## Data brief: mean nearest-neighbour distance and surface energy of films that contain molybdenum

Below are mean nearest-neighbour distance and surface energy of 7 films that contain molybdenum. None of the values is measured. They were computed in SevenNet with SevenNet-l3i5.

| crystal | crystal structure | film | mean nearest-neighbour distance (Å) | surface energy (J/m²) |
|---|---|---|---|---|
| Ba2CaMoO6(110) | Fm-3m | 11.8 Å | 2.15 | 0.81 |
| TiMoN2(10-10) | P-3m1 | 4.9 Å | 2.05 | 1.07 |
| W2MoSi6(001) | C222 | 6.6 Å | 2.52 | 1.39 |
| NiMoSi(110) | half-Heusler | 5.9 Å | 2.36 | 1.92 |
| CrAlMo(110) | I4mm | 4.4 Å | 2.47 | 1.94 |
| Fe2MoB4(001) | Immm | 6.3 Å | 1.95 | 2.43 |
| Ni2Mo(001) | Immm | 3.8 Å | 2.47 | 2.64 |

In this set, the mean nearest-neighbour distance does not follow the surface energy in any clear way. W2MoSi6(001) has the largest mean nearest-neighbour distance in the table: 2.52 Å. Fe2MoB4(001) has the smallest: 1.95 Å.